## Calculated Grüneisen parameter, basal-plane thermal expansion coefficient at 300 K and Debye temperature of crystals that contain arsenic

For 6 crystals that contain arsenic I calculated the Grüneisen parameter, basal-plane thermal expansion coefficient at 300 K and Debye temperature with PBEsol, using VASP 6.6.1, and the following table sets out the results.

| crystal | structure | Grüneisen parameter at 300 K | basal-plane thermal expansion coefficient at 300 K (×10⁻⁶/K) | elastic Debye temperature (K) |
|---|---|---|---|---|
| Al2GaAs2P | P3m1 | 0.55 | 3.9 | 395 |
| Al2AsP | P3m1 | 0.44 | 3.2 | 435 |
| Ca2As | I4/mmm | 1.61 | 23.1 | 349 |
| K3As | P6_3/mmc | 1.34 | 36.8 | 178 |
| BaCd2As2 | P-3m1 | 1.46 | 12.0 | 235 |
| KSnAs | P6_3mc | 1.11 | 10.6 | 212 |

- At one end of the range in Debye temperature stands Al2AsP with 435 K, at the other K3As with 178 K.
- On the whole, crystals with a higher Debye temperature have a smaller basal-plane thermal expansion coefficient at 300 K, though the rule is not strict.
- I would point to Ca2As and KSnAs as a case that goes against this. Although Ca2As has the higher Debye temperature (349 K, compared with 212 K), its basal-plane thermal expansion coefficient at 300 K (23.1 ×10⁻⁶/K) is larger than that of KSnAs (10.6 ×10⁻⁶/K).